Densities of states near the Fermi level for crystals that contain silver

The table lists 16 crystals that contain silver with their densities of states near the Fermi level, calculated with PBE+D3(BJ) in GPAW 26.7.0. The crystal structures had been relaxed beforehand with PBEsol. Mean atomic masses are taken from the formulas, not from the calculations.

\begin{tabular}{lrrr}
\hline
crystal & structure & DOS within 0.2 eV of the Fermi level (states/eV per atom) & mean atomic mass (u) \\
\hline
GaAgTeSe & P3m1 & 0.358 & 96 \\
LaAgPb5 & P4/mmm & 0.457 & 183 \\
MgAgSb & half-Heusler & 0.168 & 85 \\
NaAgB2Te4 & I422 & 0.087 & 83 \\
Li4ZnAg2Ge & R3m & 0.256 & 48 \\
LiAg2Cl6 & P321 & 0.538 & 48 \\
Li2AgSn2 & I4\_1/amd & 0.243 & 72 \\
GaAgSn & I4mm & 0.414 & 99 \\
Ag2Te & Cmce & 0.093 & 114 \\
Li4ZnAg2Sn & R3m & 0.270 & 53 \\
Cu2Ag3AuSn2 & Amm2 & 0.269 & 111 \\
InAgAu4 & R3 & 0.292 & 168 \\
LiAg2Bi & Heusler & 0.169 & 108 \\
CuAg2Sb & Pmn2\_1 & 0.236 & 100 \\
InAgSe2 & P3m1 & 0.180 & 95 \\
MgAg2 & Cmcm & 0.323 & 80 \\
\hline
\end{tabular}

Density of states near the Fermi level: maximum for LiAg2Cl6 (0.538 states/eV per atom), minimum for NaAgB2Te4 (0.087 states/eV per atom). In this set, the mean atomic mass and the density of states near the Fermi level appear unrelated. Mean density of states near the Fermi level: 0.179 states/eV per atom for the 3 crystals that contain tellurium, 0.293 states/eV per atom for all others.